**The maximum atomic spin moment, volume per atom, degree of spin polarisation near the Fermi level and density of crystals of space group P2_13 from calculation**

Using Quantum ESPRESSO and PBEsol, we determined the maximum atomic spin moment, volume per atom, degree of spin polarisation near the Fermi level and density of 6 crystals of space group P2_13. The table summarizes these results.

| crystal | max. spin moment of an atom (μB) | volume per atom (Å³) | degree of spin polarisation (%) | density (g/cm³) |
|---|---|---|---|---|
| FePb | 2.48 | 18.3 | 56.6 | 11.95 |
| MnPb | 3.30 | 19.5 | 45.0 | 11.14 |
| FeSn | 1.50 | 15.5 | 61.7 | 9.33 |
| FeGe | 1.12 | 12.1 | 70.9 | 8.79 |
| MnSn | 2.40 | 16.4 | 29.6 | 8.78 |
| CrGe | 0.75 | 13.0 | 30.5 | 7.97 |

- The extremes of the density were 11.95 g/cm³ for FePb and 7.97 g/cm³ for CrGe.
- The density tended to rise with the maximum atomic spin moment.
- Against this tendency, the maximum atomic spin moment of MnPb (3.30 μB) exceeded that of FePb (2.48 μB), while the density of MnPb, at 11.14 g/cm³, was lower than that of FePb, at 11.95 g/cm³.
- In the series FeGe 8.79 g/cm³, FeSn 9.33 g/cm³, FePb 11.95 g/cm³, where only one element changed down its group, the density grew with each step.